We report the maximum atomic spin moment and band gap of 17 crystals that contain fluorine. All values were obtained from PBE calculations performed with VASP.

```
crystal             max. spin moment of an atom (μB)  band gap (eV)
NiSnPF (P4/mmm)                                 0.71           0.00
CrF2 (P4_2/mnm)                                 3.65           0.00
Rb2RuF6 (P-3m1)                                 1.54           0.00
MnF2 (P4_2/mnm)                                 4.54           2.26
ZrMnF6 (Fm-3m)                                  4.59           2.61
GdScF6 (P-3m1)                                  6.79           3.85
Cs4PtRuF12 (P-3m1)                              1.54           0.00
Li3CuF6 (Pna2_1)                                1.07           1.18
Na2CuF4 (P2_1/c)                                0.70           1.01
MnCoF4 (Cmm2)                                   4.54           0.65
GaCuF4 (R-3m)                                   0.10           0.00
Ni4S5F3 (Imm2)                                  1.22           0.00
FeSnF4 (Cmmm)                                   3.65           0.40
VF3 (R-3c)                                      1.88           0.00
RbKMn2F6 (Fm-3m)                                4.51           2.69
MgMn3F8 (Immm)                                  4.56           2.28
MgMn2F6 (P-3m1)                                 4.61           2.34
```

A larger maximum atomic spin moment is, for the most part, accompanied by a larger band gap. This tendency is not without exceptions. Although CrF2 has the larger maximum atomic spin moment (3.65 μB against 0.70 μB for Na2CuF4), its band gap of 0.00 eV is smaller than that of Na2CuF4, 1.01 eV. Whether all of these crystals can actually be made is not determined by calculations of this type, and some exist only in theory.